Gallium vacancies in crystals that contain phosphorus and their outward shift of the neighbours and maximum shift of a host atom

The table below lists outward shift of the neighbours and maximum shift of a host atom for 14 gallium vacancies in crystals that contain phosphorus, all calculated with PET-OMat-S+D3(BJ) in UPET.

```
crystal      crystal structure                                                                  defect  mean outward shift of neighbours (Å)  max. shift of a host atom (Å)
GaIn2P3                   P3m1                                            Ga vacancy, cell of 23 atoms                                -0.154                           0.55
Al3Ga2As2P3                 Cm                     Ga vacancy (next to 2 As and 2 P), cell of 29 atoms                                -0.247                           0.31
Ga2AsP                    P3m1                     Ga vacancy (next to 1 As and 3 P), cell of 35 atoms                                -0.227                           0.39
GaInP2                    P3m1                                            Ga vacancy, cell of 35 atoms                                -0.211                           0.52
AlGa2In3P6                P3m1                              Ga vacancy (site 1 of 2), cell of 35 atoms                                -0.092                           0.28
GaP                   wurtzite  Ga vacancy, −1.5% biaxial strain in the (0001) plane, cell of 35 atoms                                -0.226                           0.25
Ga2In3As2P3                R3m                     Ga vacancy (next to 3 As and 1 P), cell of 29 atoms                                -0.196                           0.26
AlGaInP3                    C2                              Ga vacancy (site 1 of 2), cell of 35 atoms                                -0.314                           0.70
Al2GaP3                     Cm                              Ga vacancy (site 2 of 2), cell of 23 atoms                                 0.230                           0.84
AlGa2In2P5                 R3m                              Ga vacancy (site 1 of 2), cell of 29 atoms                                -0.211                           0.63
GaAlP2                     R3m                                            Ga vacancy, cell of 27 atoms                                -0.001                           0.71
Ga5As4P                    R3m                              Ga vacancy (site 2 of 5), cell of 29 atoms                                -0.281                           0.35
Ga3InP4                    R3m                              Ga vacancy (site 3 of 3), cell of 31 atoms                                -0.130                           0.30
Al3Ga3AsP5                P3m1                              Ga vacancy (site 3 of 3), cell of 35 atoms                                -0.204                           0.47
```

The Ga vacancy in Al2GaP3 shows the largest outward shift of the neighbours in the table (0.230 Å), while the Ga vacancy in AlGaInP3 shows the smallest (-0.314 Å). No clear relation between maximum shift of a host atom and outward shift of the neighbours appears in this table. Close in maximum shift of a host atom at 0.70 Å and 0.71 Å, the Ga vacancy in AlGaInP3 and the Ga vacancy in GaAlP2 stand well apart in outward shift of the neighbours, at -0.314 Å and -0.001 Å.